The table lists 9 crystals with the cubic Laves structure with their density and lattice parameter a, calculated with PBE in VASP. Measured volumes are usually slightly smaller than those from PBE. Densities from PBE are therefore slightly low.

<table>
<tr><th>crystal</th><th>density (g/cm³)</th><th>a (Å)</th></tr>
<tr><td>RhOs2</td><td>17.28</td><td>7.188</td></tr>
<tr><td>LiOs2</td><td>13.48</td><td>7.255</td></tr>
<tr><td>Ru2Sn</td><td>10.43</td><td>7.420</td></tr>
<tr><td>CdRe2</td><td>15.40</td><td>7.479</td></tr>
<tr><td>LiGa2</td><td>4.40</td><td>7.615</td></tr>
<tr><td>NaTi2</td><td>3.05</td><td>8.026</td></tr>
<tr><td>ZrHf2</td><td>10.68</td><td>8.229</td></tr>
<tr><td>LuY2</td><td>5.92</td><td>9.250</td></tr>
<tr><td>Ca2Sc</td><td>1.91</td><td>9.548</td></tr>
</table>

The lattice parameter a ranges from 7.188 Å for RhOs2 to 9.548 Å for Ca2Sc. Comparing any two crystals, the one with the larger lattice parameter a usually has the lower density. ZrHf2 and LiGa2 go against this tendency: ZrHf2 has the larger lattice parameter a (8.229 Å against 7.615 Å), yet its density, 10.68 g/cm³, is higher than that of LiGa2, 4.40 g/cm³. LuY2 and NaTi2 also do not follow the rule. Judged by lattice parameter a, LuY2 ranks above NaTi2 (9.250 Å against 8.026 Å), whereas its density is higher than that of NaTi2, at 5.92 g/cm³ compared with 3.05 g/cm³.